**Maximum zone-centre phonon frequency without LO shift, linear thermal expansion coefficient at 300 K, Grüneisen parameter and mean nearest-neighbour distance of crystals of space group Immm**

Calculated maximum zone-centre phonon frequency without LO shift, linear thermal expansion coefficient at 300 K, Grüneisen parameter and mean nearest-neighbour distance are tabulated for 9 crystals of space group Immm. Calculations were done with PET-OMAD-S in UPET 0.3.1.

```
crystal   max. phonon at Γ, no LO shift (cm⁻¹)  linear thermal expansion at 300 K (×10⁻⁶/K)  Grüneisen parameter at 300 K  mean nearest-neighbour distance (Å)
Ca2MgPd2                                287.24                                         14.5                          1.37                                 2.81
Sr2CuO3                                 523.31                                         12.9                          1.55                                 2.12
Hf2TiC3                                 659.74                                          6.4                          1.65                                 2.23
Mg5Se4S                                 302.46                                         18.3                          1.80                                 2.67
TiTa2C3                                 682.09                                          6.1                          1.83                                 2.19
VPd2                                    233.99                                          9.6                          2.16                                 2.66
TaPd2                                   204.86                                          9.4                          2.32                                 2.76
NbPd2                                   196.30                                         10.6                          2.48                                 2.77
Cu2Pt                                   212.74                                         15.2                          2.71                                 2.58
```

- A tendency is seen: as the maximum zone-centre phonon frequency without LO shift rises, the Grüneisen parameter mostly falls.
- Compare TiTa2C3 (maximum zone-centre phonon frequency without LO shift 682.09 cm⁻¹, Grüneisen parameter 1.83) with Ca2MgPd2 (maximum zone-centre phonon frequency without LO shift 287.24 cm⁻¹, Grüneisen parameter 1.37). TiTa2C3 has the higher maximum zone-centre phonon frequency without LO shift, yet the larger Grüneisen parameter.
- Of all entries, Cu2Pt has the largest Grüneisen parameter (2.71) and Ca2MgPd2 the smallest (1.37).
- For the series VPd2 2.16, NbPd2 2.48, TaPd2 2.32, one element moves down its group each time. The Grüneisen parameter changes direction along the way.